**Crystals that contain manganese compared by density, degree of spin polarisation near the Fermi level and density of states near the Fermi level**

This table holds density, degree of spin polarisation near the Fermi level and density of states near the Fermi level for 9 crystals that contain manganese. The values come from optB88-vdW calculations run in SIESTA 5.4.2.

```
crystal             density (g/cm³)  degree of spin polarisation (%)  DOS within 0.2 eV of the Fermi level (states/eV per atom)
MnCu3Se2S2 (Cmm2)               4.7                             97.7                                                      0.377
TiMnCo2 (Heusler)               7.4                             56.3                                                      0.492
MnFe3 (Cmmm)                    8.2                             42.8                                                      1.022
MnZn (CsCl type)                7.6                             40.0                                                      0.586
HfMnB (P-62m)                  10.9                             24.8                                                      0.628
MnPd (CsCl type)                8.9                             53.5                                                      0.560
MnAu2 (I4/mmm)                 14.6                              6.7                                                      0.327
MnO (rock salt)                 5.4                             39.1                                                      0.479
MnPt3 (Cu3Au type)             17.4                             18.2                                                      0.815
```

In most pairs, the crystal with the higher degree of spin polarisation near the Fermi level has the lower density. An exception appears with MnPd (degree of spin polarisation near the Fermi level 53.5 %, density 8.9 g/cm³) and MnO (degree of spin polarisation near the Fermi level 39.1 %, density 5.4 g/cm³): the crystal with the higher degree of spin polarisation near the Fermi level, MnPd, has the higher density.